Crystals with the Heusler structure: shear modulus, elastic constant C11 and lattice parameter a

For 16 crystals with the Heusler structure, we calculated the shear modulus, elastic constant C11 and lattice parameter a with MACE-MPA-0, using MACE. The results are collected in the table below.

| crystal | shear modulus (GPa) | C11 (GPa) | a (Å) |
|---|---|---|---|
| CsNa2Bi | 10 | 36.0 | 8.2754 |
| CsNa2Sb | 5 | 32.2 | 8.0806 |
| Ca2LiIn | 18 | 39.8 | 7.7635 |
| CsNa2As | 5 | 39.5 | 7.7107 |
| PrMgCd2 | 23 | 69.3 | 7.3701 |
| Lu2MgAl | 35 | 80.4 | 7.2256 |
| TmInAg2 | 27 | 94.1 | 6.9487 |
| Mg2CdAu | 17 | 62.8 | 6.7486 |
| MnRh2Sn | 41 | 196.9 | 6.3019 |
| TiRu2Sn | 119 | 380.2 | 6.2510 |
| MnCo2Sb | 56 | 197.1 | 5.9934 |
| LiCo2Sn | 52 | 135.6 | 5.9601 |
| VMn2Al | 87 | 274.7 | 5.7957 |
| Al2CoNi | 83 | 239.4 | 5.7380 |
| Co2NiGe | 40 | 230.2 | 5.6552 |
| TiFe2C | 52 | 607.8 | 5.3233 |

The mean shear modulus is 7 GPa among the 3 crystals that contain sodium and 50 GPa among all others. As a rule, the shear modulus tends to be higher where the elastic constant C11 is higher. Compare Co2NiGe and LiCo2Sn: Co2NiGe has a higher elastic constant C11, 230.2 GPa against 135.6 GPa, and still its shear modulus of 40 GPa is lower than the 52 GPa of LiCo2Sn. The tendency also fails for TiFe2C and Al2CoNi. Although the elastic constant C11 of TiFe2C (607.8 GPa) is higher than that of Al2CoNi (239.4 GPa), the shear modulus of TiFe2C (52 GPa) is lower than that of Al2CoNi (83 GPa).